### Films with (11-20) faces: work function and surface energy

The work function and surface energy of 18 films with (11-20) faces fill the table below. None of these numbers is measured. GPAW 26.7.0 computes them all with r2SCAN.

| crystal | crystal structure | film | work function (eV) | surface energy (J/m²) |
|---|---|---|---|---|
| GaInTe2(11-20) | R-3m | 6.4 Å | 4.5 | 0.3 |
| Sn3TeSe2(11-20) | P-3m1 | 6.5 Å | 4.2 | 0.5 |
| AlIn2SbP2(11-20) | P-3m1 | 5.7 Å | 4.5 | 0.6 |
| SrGe2(11-20) | CdI2 type | 8.2 Å | 3.6 | 0.7 |
| Ca2N(11-20) | R-3m | 3.6 Å | 2.0 | 0.7 |
| NiSb(11-20) | NiAs type | 3.9 Å | 4.4 | 0.8 |
| In3Pd2(11-20) | P-3m1 | 6.8 Å | 4.4 | 0.9 |
| Al2Cu(11-20) | CdI2 type | 5.7 Å | 4.5 | 1.1 |
| CaSi2(11-20) | R-3m | 9.5 Å | 3.7 | 1.2 |
| CuAg(11-20) | R-3m | 8.3 Å | 4.2 | 1.2 |
| MgZr(11-20) | R-3m | 7.6 Å | 3.4 | 1.4 |
| NbSiC2(11-20) | R3m | 9.6 Å | 3.9 | 1.8 |
| Co2NiSi6(11-20) | P-3m1 | 5.6 Å | 4.9 | 1.8 |
| ZrTi2(11-20) | P-6m2 | 9.4 Å | 4.3 | 2.0 |
| TiSi3C4(11-20) | P3m1 | 4.7 Å | 4.7 | 2.6 |
| HfBe2(11-20) | P6/mmm | 7.5 Å | 4.4 | 2.7 |
| HfTaC2(11-20) | R-3m | 8.0 Å | 3.6 | 3.6 |
| TiNbC2(11-20) | R-3m | 4.6 Å | 3.9 | 3.7 |

This set of crystals reveals no clear connection between the work function and the surface energy. The work function ranges from 2.0 eV for Ca2N(11-20) up to 4.9 eV for Co2NiSi6(11-20).